## Minimum direct gap, ionisation energy and electron affinity for a set of films that contain chlorine

The following 8 films that contain chlorine were calculated with LDA in SIESTA, and the table gives their minimum direct gap, ionisation energy and electron affinity. Geometry relaxation had been carried out with PBEsol and was not repeated here.

```
crystal,crystal structure,film,minimum direct gap (eV),ionisation energy (eV),electron affinity (eV)
K4NaCl5(010),Immm,6.2 Å,5.2,6.23,1.069
K3Na2Cl5(100),Immm,8.3 Å,4.3,5.72,1.426
Mg3ClF5(110),–,"10 Å, Cl at the surface",2.5,6.52,4.055
TlBiCl4(010),Cmmm,15.2 Å,1.6,6.47,4.895
Ga2AsCl(100),Pmn2_1,4.0 Å,1.4,5.33,4.152
Cs2Ga2Br3Cl3(110),Fmm2,15.0 Å,1.1,5.58,4.639
AgBi2S3Cl(010),P2_1/m,7.9 Å,0.9,5.33,4.427
Ge3Cl(111),–,"10 Å, H-capped, Cl at the surface",0.3,5.94,5.678
```

K4NaCl5(010) has the largest minimum direct gap in this set (5.2 eV). The smallest value is that of Ge3Cl(111) (0.3 eV). There is a tendency for the minimum direct gap to be smaller in crystals whose electron affinity is larger, with some exceptions. The tendency does not hold for TlBiCl4(010) compared with AgBi2S3Cl(010). With a larger electron affinity (4.895 eV, against 4.427 eV for AgBi2S3Cl(010)), TlBiCl4(010) has a larger minimum direct gap, 1.6 eV against 0.9 eV.